Computed band gap and effective hole mass for a set of crystals that contain selenium

The table below lists the band gap and effective hole mass of 10 crystals that contain selenium, calculated with LDA in SIESTA. All structures were first relaxed using PBE, and the present calculations were performed on these relaxed structures.

```
crystal                band gap (eV)  hole mass (mₑ)
Rb4SeS4 (P-43m)                  1.4           6.748
ZrSeS (I2_12_12_1)               1.7           1.353
Mg2Pb2TeSe3 (P3m1)               1.5           0.959
NaLiSe (half-Heusler)            2.4           0.664
NaGaSe2 (I4/mcm)                 1.5           0.600
Mg4Te2SeS (I4/mmm)               0.9           0.514
Mg2Zn2TeSe3 (P3m1)               0.6           0.409
CsRbSc2Se4 (C2/m)                1.3           0.377
MnCd2SeS2 (P3m1)                 0.3           0.229
Mg3ZnCd2Hg2Se8 (Cm)              0.7           0.204
```

For most pairs of crystals in the table, the one with the larger effective hole mass also has the larger band gap. One departure from the trend concerns Rb4SeS4 and NaLiSe. With 6.748 mₑ against 0.664 mₑ, Rb4SeS4 has the larger effective hole mass, but its band gap (1.4 eV) is smaller than that of NaLiSe (2.4 eV). Rb4SeS4 shows the largest effective hole mass in the set, 6.748 mₑ, while the smallest effective hole mass, 0.204 mₑ, is found for Mg3ZnCd2Hg2Se8.